**Computed Fermi velocity and net spin moment per atom for crystals of three elements**

I've put the Fermi velocity and net spin moment per atom of 8 crystals of three elements into the table below. The figures come from PBE calculations run in the unnamed code. These calculations start from structures relaxed earlier with PBEsol.

| crystal | structure | mean Fermi velocity (×10⁵ m/s) | net moment per atom (μB) |
|---|---|---|---|
| MnGaNi2 | Heusler | 4.24 | 1.01 |
| HfCo2Cu | P3m1 | 2.80 | 0.82 |
| LaMnZn2 | P4/mmm | 3.75 | 0.82 |
| NbCo2Cu | P3m1 | 3.13 | 0.75 |
| TiCo2Cu | P3m1 | 2.53 | 0.75 |
| TaCo2Cu | P3m1 | 2.81 | 0.73 |
| Co2CuW | P3m1 | 2.71 | 0.61 |
| LiVSe2 | R-3m | 0.84 | 0.50 |

Of all the crystals here, MnGaNi2 has the largest net spin moment per atom (1.01 μB) and LiVSe2 the smallest (0.50 μB). In most cases a larger net spin moment per atom goes with a higher Fermi velocity, although there are exceptions. HfCo2Cu has a larger net spin moment per atom than NbCo2Cu (0.82 μB against 0.75 μB), but its Fermi velocity, 2.80 ×10⁵ m/s, is lower than that of NbCo2Cu, 3.13 ×10⁵ m/s.